We report surface energy, band gap and electron affinity of 10 films with (11-20) faces, all computed with PBE using Quantum ESPRESSO.

| crystal | crystal structure | film | surface energy (J/m²) | band gap (eV) | electron affinity (eV) |
|---|---|---|---|---|---|
| GaBPN(11-20) | R3m | 4.8 Å | 1.28 | 0.5 | 4.8 |
| GaInN2(11-20) | R3m | 6.8 Å | 1.24 | 0.8 | 4.5 |
| CaZrPN(11-20) | R3m | 7.1 Å | 0.89 | 0.8 | 3.0 |
| InAlN2(11-20) | P3m1 | 8.3 Å | 1.30 | 0.9 | 4.3 |
| Al5As3P2(11-20) | R3m | 8.0 Å | 0.75 | 1.2 | 4.3 |
| ZnCd3HgTe5(11-20) | R3m | 4.6 Å | 0.14 | 1.8 | 3.6 |
| ZnBe3Te2S2(11-20) | R3m | 7.7 Å | 0.29 | 2.2 | 3.3 |
| AlGaO3(11-20) | R-3 | 9.9 Å | 1.55 | 2.2 | 4.8 |
| CdZnS2(11-20) | P3m1 | 4.0 Å | 0.24 | 2.6 | 3.6 |
| ScGaO3(11-20) | R3c | 5.2 Å | 1.18 | 2.7 | 3.8 |

Where the surface energy is higher, the electron affinity is usually larger too. The trend does not hold for CaZrPN(11-20) and ZnCd3HgTe5(11-20): with a higher surface energy (0.89 J/m² against 0.14 J/m²), CaZrPN(11-20) has a smaller electron affinity (3.0 eV against 3.6 eV). A mean electron affinity of 4.5 eV holds for the 4 crystals that contain gallium, compared with 3.7 eV for the others.